The table lists the Poisson's ratio, elastic constant C11 and longitudinal speed of sound of 13 crystals that contain cadmium, calculated with PW91 in SIESTA.

```json
[
  {"crystal": "MgCdTe2", "structure": "P3m1", "Poisson's ratio": 0.36, "C11 (GPa)": 51.92, "longitudinal speed of sound (km/s)": 3.378},
  {"crystal": "Mg2CdSb2", "structure": "P-3m1", "Poisson's ratio": 0.44, "C11 (GPa)": 58.33, "longitudinal speed of sound (km/s)": 3.191},
  {"crystal": "CdSe", "structure": "rock salt", "Poisson's ratio": 0.29, "C11 (GPa)": 117.63, "longitudinal speed of sound (km/s)": 3.916},
  {"crystal": "HgCdSe2", "structure": "P3m1", "Poisson's ratio": 0.38, "C11 (GPa)": 76.96, "longitudinal speed of sound (km/s)": 3.320},
  {"crystal": "ZnCd2Se3", "structure": "I-4m2", "Poisson's ratio": 0.35, "C11 (GPa)": 77.78, "longitudinal speed of sound (km/s)": 3.748},
  {"crystal": "Cd2SeS", "structure": "R3m", "Poisson's ratio": 0.36, "C11 (GPa)": 76.62, "longitudinal speed of sound (km/s)": 3.802},
  {"crystal": "CdSe", "structure": "wurtzite", "Poisson's ratio": 0.37, "C11 (GPa)": 73.08, "longitudinal speed of sound (km/s)": 3.633},
  {"crystal": "HgCdTe2", "structure": "P3m1", "Poisson's ratio": 0.34, "C11 (GPa)": 60.11, "longitudinal speed of sound (km/s)": 2.933},
  {"crystal": "CdHgS2", "structure": "P3m1", "Poisson's ratio": 0.38, "C11 (GPa)": 90.10, "longitudinal speed of sound (km/s)": 3.776},
  {"crystal": "ZnCd2Te3", "structure": "I-4m2", "Poisson's ratio": 0.35, "C11 (GPa)": 58.09, "longitudinal speed of sound (km/s)": 2.975},
  {"crystal": "Cd3TeSeS", "structure": "P3m1", "Poisson's ratio": 0.37, "C11 (GPa)": 66.28, "longitudinal speed of sound (km/s)": 3.501},
  {"crystal": "Cd2SeS", "structure": "P3m1", "Poisson's ratio": 0.38, "C11 (GPa)": 73.60, "longitudinal speed of sound (km/s)": 3.793},
  {"crystal": "ZnCd2S3", "structure": "I-4m2", "Poisson's ratio": 0.34, "C11 (GPa)": 91.79, "longitudinal speed of sound (km/s)": 4.479}
]
```

Across the table, the elastic constant C11 tends to be higher in crystals whose longitudinal speed of sound is higher. MgCdTe2 departs from this pattern relative to HgCdTe2. Its longitudinal speed of sound is higher, 3.378 km/s against 2.933 km/s, while its elastic constant C11 is lower, 51.92 GPa against 60.11 GPa. Going down the group gives an elastic constant C11 that falls throughout: ZnCd2S3 91.79 GPa, ZnCd2Se3 77.78 GPa, ZnCd2Te3 58.09 GPa.